# Crystals of four elements: formation energy, density and volume per atom from calculation

Each of the 12 crystals of four elements in this table has its formation energy, density and volume per atom from a PBEsol calculation run in VASP.

| crystal | formation energy (eV/atom) | density (g/cm³) | volume per atom (Å³) |
|---|---|---|---|
| LaYBe3As4 (P-6m2) | −0.50 | 4.57 | 22.40 |
| MnFeNi3Pt3 (Pmm2) | −0.20 | 14.23 | 12.72 |
| Rb2AgSbI6 (P4/mmm) | −0.91 | 4.64 | 41.62 |
| ZrTi2Nb3N6 (P3m1) | −1.58 | 7.38 | 10.31 |
| CaMgTe2Se8 (I-4) | −0.29 | 5.13 | 25.66 |
| MgMnPtO4 (Imma) | −1.44 | 6.96 | 11.53 |
| CdFeSeS (Cm) | −0.27 | 5.10 | 22.72 |
| Rb3KTa4O12 (Cm) | −2.70 | 6.16 | 16.33 |
| ZrHf2Pb3O9 (Cmmm) | −2.60 | 9.60 | 14.00 |
| V2SiSnH2 (Pmm2) | −0.15 | 6.29 | 11.03 |
| Si3Ge4Sn8Pb (P3m1) | 0.17 | 5.51 | 28.85 |
| Ba2SnPbSe6 (P4/mmm) | −0.77 | 5.82 | 30.63 |

As a rule, though not without exceptions, the density is lower where the volume per atom is larger. One pair that goes against it is Ba2SnPbSe6 and LaYBe3As4. Although Ba2SnPbSe6 has the larger volume per atom, 30.63 Å³ compared with 22.40 Å³, its density of 5.82 g/cm³ is higher than the 4.57 g/cm³ of LaYBe3As4. Although Ba2SnPbSe6 has the larger volume per atom, it is denser than LaYBe3As4. Its mean atomic mass of 107 u, against 62 u for LaYBe3As4, accounts for this fully, since density is mean atomic mass over volume per atom. Of all the crystals listed, MnFeNi3Pt3 has the highest density (14.23 g/cm³) and LaYBe3As4 the lowest density (4.57 g/cm³).